For 10 crystals that contain zirconium we compute the density and volume per atom with PET-MAD-S 1.6, using UPET 0.3.1, and collect the results in the table below. We derive the mean atomic mass from the formula alone, not from the calculations.

| crystal | structure | density (g/cm³) | mean atomic mass (u) | volume per atom (Å³) |
|---|---|---|---|---|
| BaLu2Zr | P-6m2 | 7.8 | 144.62 | 30.69 |
| Zr2Ag | I4/mmm | 7.5 | 96.77 | 21.41 |
| MgZrTlIr | F-43m | 11.5 | 128.03 | 18.56 |
| ZrTiSi2 | Cmmm | 5.0 | 48.82 | 16.29 |
| ZrTa3Si4 | Pm | 9.9 | 93.30 | 15.57 |
| ZrHf3C4 | Cmmm | 11.1 | 84.34 | 12.66 |
| ZrSi2Ge3N8 | Pm | 4.6 | 34.10 | 12.43 |
| ZrHfTiRuN4 | P2/m | 9.2 | 59.33 | 10.68 |
| ZrHfRu2N4 | P2/m | 10.4 | 65.99 | 10.57 |
| ZrSi3GeSnN8 | R3m | 5.5 | 34.21 | 10.25 |

Crystals with a higher mean atomic mass mostly have a larger volume per atom as well. Compare ZrHf3C4 with ZrTiSi2. The mean atomic mass of ZrHf3C4 is higher (84.34 u against 48.82 u), while its volume per atom is smaller (12.66 Å³ against 16.29 Å³). The tendency fails again for ZrHfRu2N4 and ZrSi2Ge3N8. ZrHfRu2N4 has the higher mean atomic mass, 65.99 u against 34.10 u, while its volume per atom of 10.57 Å³ remains smaller than the 12.43 Å³ we find for ZrSi2Ge3N8. Averaged over the 4 crystals that contain nitrogen, the volume per atom is 10.98 Å³. For the rest of the table it is 19.20 Å³.